Here are 13 films with (11-20) faces that contain oxygen, each with its band gap, ionisation energy, surface energy and mean nearest-neighbour distance. None of these numbers is measured. They come from LDA calculations that I ran in VASP.

| crystal | crystal structure | film | band gap (eV) | ionisation energy (eV) | surface energy (J/m²) | mean nearest-neighbour distance (Å) |
|---|---|---|---|---|---|---|
| ScInCu2O4(11-20) | P-3m1 | 8.1 Å | 0.558 | 4.6 | 1.17 | 1.862 |
| NaNbO3(11-20) | R3c | 5.4 Å | 3.361 | 6.0 | 0.98 | 1.951 |
| LuScO3(11-20) | P3m1 | 3.4 Å | 2.958 | 5.3 | 1.56 | 1.980 |
| MgSnO3(11-20) | R-3 | 5.2 Å | 2.031 | 7.1 | 1.63 | 1.987 |
| RbLiO(11-20) | P6_3/mmc | 5.1 Å | 1.192 | 3.0 | 0.54 | 2.088 |
| LiNbO3(11-20) | R3c | 7.6 Å | 2.647 | 7.4 | 1.48 | 1.874 |
| BaSrCuBrO2(11-20) | R3m | 4.1 Å | 1.560 | 3.3 | 0.60 | 2.155 |
| YAlO3(11-20) | P3m1 | 9.9 Å | 2.816 | 5.0 | 0.59 | 1.849 |
| ScAlCu2O4(11-20) | P-3m1 | 4.5 Å | 1.447 | 4.5 | 1.40 | 1.822 |
| InGaZnO4(11-20) | R3m | 8.2 Å | 1.449 | 6.3 | 1.32 | 1.927 |
| MgZnO2(11-20) | R-3m | 4.5 Å | 0.290 | 4.5 | 2.21 | 1.992 |
| ScAlO3(11-20) | R-3 | 10.0 Å | 3.639 | 6.7 | 1.78 | 1.888 |
| ScInO3(11-20) | R3c | 10.7 Å | 2.353 | 6.8 | 1.58 | 2.033 |

BaSrCuBrO2(11-20) has the largest mean nearest-neighbour distance here (2.155 Å), while ScAlCu2O4(11-20) sits at the other end with 1.822 Å. Here the ionisation energy and the mean nearest-neighbour distance appear to go their own ways.